Below you'll find band gap and layer spacing for 13 sheets that contain nitrogen. These are calculated values. I used GPAW 26.7.0 with PBE+D3(BJ).

```
crystal	form	band gap (eV)	layer spacing (Å)
Zn2NCl	3 layers	0.0	6.4926
NbBrN	turned 180°, Br over N	0.0	5.8851
ZrTiI2N2	2 layers	0.4	9.1623
InPN2	3 layers	0.0	7.2339
ZrBrN	parallel, Br over N	1.6	9.7529
HfNCl	2 layers	2.2	8.0434
TiIN	2 layers	0.0	8.8968
B4PN3	3 layers	2.6	3.9081
ZrHfN2Cl2	2 layers	2.0	9.2004
ZrSnN2Cl2	2 layers	1.4	9.4483
In2NCl	2 layers	1.0	5.1979
Hf2IBrN2	parallel, I over Br	0.6	10.5463
TiBrN	2 layers	0.6	8.2723
```

There is no clear trend between band gap and layer spacing in these crystals. Group the crystals by whether they contain zirconium. The 4 that do have a mean layer spacing of 9.3910 Å. The others come to 7.1640 Å.